Each row holds one of 14 crystals of two elements. The columns give elastic constant C44, maximum zone-centre phonon frequency without LO shift and shear modulus. The values come from calculations with LDA in CP2K.

| crystal | structure | C44 (GPa) | max. phonon at Γ, no LO shift (cm⁻¹) | shear modulus (GPa) |
|---|---|---|---|---|
| InSe | P6_3/mmc | 8.0 | 231.62 | 14.58 |
| GaSe | R3m | 9.2 | 312.36 | 19.17 |
| Tl2Te5 | I4/m | 11.0 | 156.85 | 14.45 |
| Sn3P4 | P6_3/m | 14.4 | 379.24 | 14.69 |
| CdO | zinc blende | 27.2 | 353.72 | 14.88 |
| TiAs | rock salt | 44.7 | 287.56 | 73.50 |
| Si3Sn5 | P-43m | 46.4 | 341.65 | 38.26 |
| Al2Co | antifluorite | 50.5 | 333.92 | 54.93 |
| Ge7C | R3 | 51.2 | 566.78 | 47.28 |
| Ge4Sn | I-4m2 | 54.2 | 277.73 | 44.53 |
| Si5Sn3 | P-43m | 57.7 | 434.70 | 47.15 |
| Sn5C3 | P-43m | 63.0 | 498.62 | 52.58 |
| InN | zinc blende | 83.4 | 468.43 | 55.34 |
| LaB6 | Pm-3m | 95.6 | 1291.24 | 138.67 |

- The maximum zone-centre phonon frequency without LO shift ranges from 156.85 cm⁻¹ for Tl2Te5 to 1291.24 cm⁻¹ for LaB6.
- Where the elastic constant C44 is higher, the maximum zone-centre phonon frequency without LO shift is usually higher too.
- The tendency fails for Ge4Sn and Sn3P4. The elastic constant C44 is 54.2 GPa for Ge4Sn and 14.4 GPa for Sn3P4. The maximum zone-centre phonon frequency without LO shift is 277.73 cm⁻¹ for Ge4Sn and 379.24 cm⁻¹ for Sn3P4, so that of Ge4Sn is lower.